Calculated longitudinal speed of sound and maximum zone-centre phonon frequency without LO shift for crystals that contain antimony

For 10 crystals that contain antimony, the table gives longitudinal speed of sound and maximum zone-centre phonon frequency without LO shift. Everything in it was computed with SevenNet-0+D3(BJ) in SevenNet.

| crystal | structure | longitudinal speed of sound (km/s) | max. phonon at Γ, no LO shift (cm⁻¹) |
|---|---|---|---|
| KNa4AuSb2 | R-3m | 2.658 | 185 |
| In2Sb2Te5Se | R3m | 2.746 | 174 |
| KNa4AgSb2 | R-3m | 2.837 | 204 |
| Sb2As2Te5Se | R3m | 3.029 | 189 |
| In5Sb4As | Imm2 | 3.235 | 191 |
| BSbO4 | I-4 | 3.917 | 870 |
| Al5Sb4As | Imm2 | 4.476 | 314 |
| Ba2AgSbO6 | I4/m | 4.632 | 618 |
| Ca4SbAsO | I4mm | 4.697 | 318 |
| LuSbO4 | P2_12_12 | 5.488 | 716 |

At the top end for maximum zone-centre phonon frequency without LO shift is BSbO4 with 870 cm⁻¹. At the bottom is In2Sb2Te5Se with 174 cm⁻¹. Crystals with a higher maximum zone-centre phonon frequency without LO shift mostly have a higher longitudinal speed of sound as well, though not in every case.

One exception is BSbO4 compared with Ca4SbAsO: the maximum zone-centre phonon frequency without LO shift of BSbO4 is higher (870 cm⁻¹ against 318 cm⁻¹), but its longitudinal speed of sound is lower, at 3.917 km/s against 4.697 km/s. Taking the 4 crystals that contain oxygen as one group, their mean maximum zone-centre phonon frequency without LO shift is 630 cm⁻¹, while the other crystals average 210 cm⁻¹.

Bear in mind that some of these crystals exist only on paper, and calculations like these don't show which ones can be made.